Using SIESTA at the BLYP+D3(BJ) level, I obtained the density, formation energy and lattice parameter a for 8 crystals of space group R3m, as tabulated below. Unlike the other columns, the mean atomic mass requires no calculation and is derived from the formula alone.

```
crystal,mean atomic mass (u),density (g/cm³),formation energy (eV/atom),a (Å)
Ga4Se3S,68.48,4.8,-0.6727,3.7881
In2SeS,85.17,5.0,-0.6462,4.0311
AlGa3TlN5,51.06,6.7,-0.5887,3.2761
AlGa3TlP5,59.54,4.5,-0.3335,3.9490
AlGa3TlAs5,81.51,5.5,-0.2661,4.1087
Ga7Sb4P3,76.29,5.0,-0.1901,4.1607
AlGa3TlSb5,104.93,5.6,-0.0535,4.4336
BeSnAs2,69.39,5.2,-0.0479,3.9504
```

In terms of lattice parameter a, AlGa3TlSb5 (4.4336 Å) and AlGa3TlN5 (3.2761 Å) mark the two ends of the set. Crystals with a higher mean atomic mass tend to have a larger lattice parameter a as well. An exception is found for In2SeS and Ga7Sb4P3: the mean atomic mass of In2SeS is higher (85.17 u against 76.29 u), yet its lattice parameter a is smaller (4.0311 Å against 4.1607 Å).